The table below lists the static permittivity, maximum zone-centre phonon frequency without LO shift, mean nearest-neighbour distance and refractive index of 12 crystals that contain oxygen, all calculated with r2SCAN+D4 in the unnamed plane-wave code.

| crystal | structure | static relative permittivity | max. phonon at Γ, no LO shift (cm⁻¹) | mean nearest-neighbour distance (Å) | long-wavelength refractive index |
|---|---|---|---|---|---|
| SiO2 | C222_1 | 3.91 | 1261.9 | 1.6063 | 1.479 |
| Li2O | antifluorite | 6.88 | 551.0 | 1.9748 | 1.654 |
| SrMg2O3 | Immm | 13.85 | 569.9 | 2.1170 | 1.809 |
| Ca2MgO3 | P-3m1 | 13.48 | 574.5 | 2.2787 | 1.858 |
| Ca2SiO4 | I4/mmm | 14.49 | 752.5 | 1.9359 | 1.871 |
| SrO | rock salt | 16.72 | 217.0 | 2.5742 | 1.876 |
| MgGaInO4 | Imma | 9.81 | 653.4 | 2.0153 | 1.890 |
| SiO2 | Pa-3 | 14.10 | 838.1 | 1.8123 | 1.930 |
| ZnO2 | Pa-3 | 9.71 | 885.4 | 1.6837 | 1.947 |
| Ca2CdO3 | P-3m1 | 14.53 | 509.7 | 2.3655 | 1.997 |
| La2O3 | P-3m1 | 25.42 | 444.7 | 2.4329 | 2.112 |
| BiO2 | C2/c | 26.41 | 661.4 | 2.1046 | 2.510 |

- The mean nearest-neighbour distance ranges from 1.6063 Å for SiO2 (C222_1) up to 2.5742 Å for SrO.
- On the whole, the mean nearest-neighbour distance and the maximum zone-centre phonon frequency without LO shift move in opposite directions: a larger mean nearest-neighbour distance tends to come with a lower maximum zone-centre phonon frequency without LO shift.
- Ca2MgO3 and Li2O go the other way. Although the mean nearest-neighbour distance of Ca2MgO3 (2.2787 Å) is larger than that of Li2O (1.9748 Å), the maximum zone-centre phonon frequency without LO shift of Ca2MgO3 (574.5 cm⁻¹) is higher than that of Li2O (551.0 cm⁻¹).